Listed below are the minimum direct gap and effective electron mass of 7 crystals that contain iodine, as calculated with LDA in PySCF 2.15.1. All calculations start from structures relaxed beforehand with PBEsol. Unlike the other columns, the mean atomic mass is simply worked out from the formula.

```
crystal,minimum direct gap (eV),mean atomic mass (u),electron mass (mₑ)
CsSrI3 (cubic perovskite),3.57,120.2,0.303
BaI2 (Pnma),3.46,130.4,0.629
CsBaI3 (cubic perovskite),3.33,130.2,0.342
TlPbI2Br (P2_1/m),1.56,149.1,0.275
K3IO (Pm-3m),1.00,52.0,0.295
TlPbI3 (cubic perovskite),0.99,158.5,0.128
TlPbI2Br (P4/mmm),0.86,149.1,0.116
```

Of all crystals here, TlPbI2Br (P4/mmm) comes out with the smallest minimum direct gap, 0.86 eV. At the other end is CsSrI3, with 3.57 eV. On the whole, a larger minimum direct gap tends to come with a larger effective electron mass. An exception: CsSrI3 has a minimum direct gap of 3.57 eV and BaI2 one of 3.46 eV, so the minimum direct gap of CsSrI3 is larger. Even so, the effective electron mass of CsSrI3 (0.303 mₑ) is smaller than that of BaI2 (0.629 mₑ). If you take only the 3 crystals that contain lead, the mean minimum direct gap is 1.14 eV, compared with 2.84 eV for the rest.